Calculated electron affinity and band gap for films that contain germanium

For this part of the report, 8 films that contain germanium were calculated with LDA in CP2K 2026.2, and their electron affinity and band gap are given in the table. For the geometry, structures that had previously been relaxed with PBE were used.

| crystal | crystal structure | film | electron affinity (eV) | band gap (eV) |
|---|---|---|---|---|
| Si2Ge3Sn(11-20) | P3m1 | 8.2 Å, H-capped | 3.4 | 1.02 |
| SiGe2C3(010) | Cm | 9.6 Å | 4.6 | 0.17 |
| Ge2Sn(11-20) | P-3m1 | 6.4 Å, H-capped | 3.6 | 0.92 |
| CdGeN2(11-20) | R3m | 5.0 Å | 5.3 | 0.28 |
| SiGe(11-20) | P3m1 | 6.0 Å, H-capped | 3.1 | 1.49 |
| GeSnN2(010) | Ima2 | 7.8 Å | 3.8 | 1.25 |
| Si2Ge(001) | C2/m | 4.5 Å, H-capped | 3.2 | 1.74 |
| Si3Ge2Sn(11-20) | P3m1 | 6.1 Å, H-capped | 3.2 | 1.48 |

I found that a larger band gap usually went together with a smaller electron affinity. CdGeN2(11-20) and SiGe2C3(010) went against this. With 0.28 eV, CdGeN2(11-20) had a larger band gap than SiGe2C3(010), which had 0.17 eV. Even so, the electron affinity of CdGeN2(11-20), 5.3 eV, was larger than that of SiGe2C3(010), 4.6 eV. At the top end, the band gap of Si2Ge(001) was 1.74 eV. At the bottom end was SiGe2C3(010), with a band gap of 0.17 eV.